### Maximum shift of a host atom, outward shift of the neighbours and density of states near the Fermi level of point defects in crystals that contain zirconium

VASP was used to calculate maximum shift of a host atom, outward shift of the neighbours and density of states near the Fermi level at the PBE level for 7 point defects in crystals that contain zirconium, and the table reports the values obtained.

| crystal | crystal structure | defect | max. shift of a host atom (Å) | mean outward shift of neighbours (Å) | DOS within 0.4 eV of the Fermi level (states/eV per atom) |
|---|---|---|---|---|---|
| Zr2HfTiN4 | Pmm2 | Zr vacancy (site 1 of 2), cell of 31 atoms | 0.1 | 0.075 | 0.312 |
| Zr4CuHg | P4/mmm | Cu-on-Hg antisite, cell of 24 atoms | 0.1 | -0.045 | 0.853 |
| ZrW2 | cubic Laves | Zr-on-W antisite, cell of 24 atoms | 0.1 | 0.049 | 0.581 |
| ZrNbN2 | P-6m2 | Nb vacancy, cell of 35 atoms | 0.1 | 0.119 | 0.377 |
| Zr2Co21B6 | Fm-3m | Co vacancy (12-fold site), cell of 28 atoms | 0.0 | -0.003 | 1.010 |
| ZrTi2N3 | P-3m1 | Zr vacancy, cell of 23 atoms | 0.1 | 0.047 | 0.370 |
| ZrC | rock salt | Zr vacancy, cell of 31 atoms | 0.1 | 0.106 | 0.270 |

The largest value of density of states near the Fermi level is found for the Co vacancy in Zr2Co21B6, the smallest for the Zr vacancy in ZrC. The two values are 1.010 states/eV per atom and 0.270 states/eV per atom. A higher density of states near the Fermi level is mostly accompanied by a smaller outward shift of the neighbours. Compare the Nb vacancy in ZrNbN2 (density of states near the Fermi level 0.377 states/eV per atom, outward shift of the neighbours 0.119 Å) with the Zr vacancy in Zr2HfTiN4 (density of states near the Fermi level 0.312 states/eV per atom, outward shift of the neighbours 0.075 Å). Here the crystal with the higher density of states near the Fermi level has the larger outward shift of the neighbours. The density of states near the Fermi level is almost equal for the Nb vacancy in ZrNbN2 (0.377 states/eV per atom) and the Zr vacancy in ZrTi2N3 (0.370 states/eV per atom). The outward shift of the neighbours, however, differs clearly: 0.119 Å against 0.047 Å. The 3 crystals that contain nitrogen have a mean density of states near the Fermi level of 0.353 states/eV per atom. The others have a mean of 0.678 states/eV per atom.